**Crystals of four elements: mean nearest-neighbour distance and minimum optical phonon frequency**

This screening covers 14 crystals of four elements. For each crystal, the mean nearest-neighbour distance and minimum optical phonon frequency were computed at the MACE-MPA-0 level using MACE 0.3.16.

| crystal | mean nearest-neighbour distance (Å) | min. optical phonon at Γ (cm⁻¹) |
|---|---|---|
| TaSbP2O10 (P4mm) | 1.76 | −544.3 |
| Lu4NbAlO10 (Cc) | 1.94 | 36.8 |
| Zn3CdTe2Se2 (P-4m2) | 2.60 | 32.8 |
| Li2NbCr3O8 (R-3m) | 2.01 | 91.1 |
| GaIn3Te2S2 (F222) | 2.83 | −62.0 |
| ZnCdSeS (P3m1) | 2.48 | 44.8 |
| KLa2TaO6 (P4mm) | 2.20 | −111.8 |
| Zn2AgBO4 (I-42m) | 1.74 | 85.8 |
| Ba2MgTeO6 (Fm-3m) | 2.18 | 114.2 |
| Ge2Sn2TeO (P4mm) | 2.76 | −270.7 |
| Zr2NbSiO8 (Cmmm) | 1.92 | −82.6 |
| HfTiPb2O6 (R3m) | 2.07 | −30.9 |
| HfNbGe2O8 (P-4m2) | 1.95 | −93.2 |
| Zr3HfTi2N6 (Amm2) | 2.20 | 114.1 |

The data give no sign of a systematic connection between minimum optical phonon frequency and mean nearest-neighbour distance. The minimum optical phonon frequency of Ba2MgTeO6 is the highest in this set, at 114.2 cm⁻¹. At the other end, TaSbP2O10 has a minimum optical phonon frequency of −544.3 cm⁻¹. Negative values in the phonon table stand for imaginary frequencies. An imaginary frequency shows that the structure is not stable in this form.